Maximum atomic spin moment and density of states near the Fermi level across point defects in crystals that contain cobalt

The table lists the maximum atomic spin moment and density of states near the Fermi level of 18 point defects in crystals that contain cobalt, calculated with r2SCAN in the unnamed plane-wave code. Before these runs, PBE relaxes each crystal structure.

| crystal | crystal structure | defect | max. spin moment of an atom (μB) | DOS within 0.4 eV of the Fermi level (states/eV per atom) |
|---|---|---|---|---|
| Al3CoNiPt | C2/m | Ir-doped, cell of 24 atoms | 1.3 | 0.29 |
| LiCo2O4 | P2/m | 25% Fe | 2.3 | 0.33 |
| Al2CoCu | P4/mmm | Cu-on-Al antisite, cell of 32 atoms | 0.8 | 0.34 |
| CoO | R-3m | Co vacancy, cell of 27 atoms | 2.6 | 0.38 |
| CoNiGe2 | Pmc2_1 | 25% Fe, +2% biaxial strain in the (100) plane | 1.7 | 0.39 |
| HfCoNiSi2 | I-4m2 | Ni-on-Co antisite, cell of 25 atoms | 1.0 | 0.41 |
| Al7Co4Cu3 | P3m1 | 11.1% Cd | 1.8 | 0.43 |
| FeCo | C2/m | Co vacancy (14-fold site), cell of 23 atoms | 3.0 | 0.49 |
| Fe3Co5Pt2 | P4/mmm | 8.33% Ga | 3.1 | 0.54 |
| ScTaFeCo | P4mm | Sc vacancy, cell of 31 atoms | 1.2 | 0.55 |
| Fe5Co2 | Fmmm | 25% Zn | 2.9 | 0.57 |
| Fe3Co2Ni | P4/mmm | 25% Pt | 3.1 | 0.58 |
| AlCo | P2_13 | Al-on-Co antisite, cell of 32 atoms | 1.1 | 0.59 |
| Fe5Co | Cmmm | 25% Ni | 2.9 | 0.63 |
| Ta4Co2N | Fd-3m | C interstitial, cell of 29 atoms | 1.3 | 0.69 |
| MnFe6Co | P4/mmm | Ir-doped, cell of 32 atoms | 3.0 | 0.73 |
| CoNiPt | P3m1 | Ir-doped, cell of 27 atoms | 2.1 | 0.99 |
| TiNbCo4 | F-43m | H interstitial, cell of 25 atoms | 1.5 | 1.14 |

The maximum atomic spin moment gives no useful indication of the density of states near the Fermi level here.